The table lists electron affinity, band gap and ionisation energy for 13 films that contain tellurium, all calculated with r2SCAN in VASP.

```
crystal          crystal structure    film  electron affinity (eV)  band gap (eV)  ionisation energy (eV)
MgCd4Te4S(010)                  Cm   4.6 Å                    3.28            2.6                    5.87
HgTe(110)              zinc blende  13.8 Å                    4.49            0.6                    5.08
CdHgTeS(11-20)                P3m1   4.4 Å                    3.68            2.1                    5.82
HgCdTe2(110)                Pmc2_1  11.9 Å                    4.22            1.1                    5.31
GaIn3Te4(100)                I-42m   8.3 Å                    4.59            0.8                    5.34
Mg4HgTe5(100)                  I-4  15.3 Å                    4.84            1.0                    5.81
Ga2Te5(100)                   I4/m  11.8 Å                    4.45            1.2                    5.64
Cd4TeS3(11-20)                R-3m   7.8 Å                    4.63            0.6                    5.24
Sn2Te5(010)                   C2/m   8.6 Å                    4.08            0.8                    4.90
Zn5TeSe2S2(100)               Imm2   6.0 Å                    3.49            1.9                    5.40
MgTe(11-20)               wurtzite  11.4 Å                    2.83            3.3                    6.14
CdPb4Te5(110)                 I4/m  14.2 Å                    3.75            0.9                    4.67
Hg3TeS2(11-20)                P3m1   4.4 Å                    4.02            1.5                    5.54
```

As a rule, a larger band gap goes with a smaller electron affinity in this table. Against the trend, the electron affinity of Mg4HgTe5(100) (4.84 eV) is larger than that of HgTe(110) (4.49 eV), even though the band gap of Mg4HgTe5(100) is larger, 1.0 eV against 0.6 eV.

In Ga2Te5(100) versus CdPb4Te5(110) the tendency breaks down too. Although Ga2Te5(100) has the larger band gap, at 1.2 eV against 0.9 eV, the electron affinity of Ga2Te5(100) (4.45 eV) is larger than that of CdPb4Te5(110) (3.75 eV). At the top of the range, Mg4HgTe5(100) reaches an electron affinity of 4.84 eV. At the bottom stands MgTe(11-20) with 2.83 eV.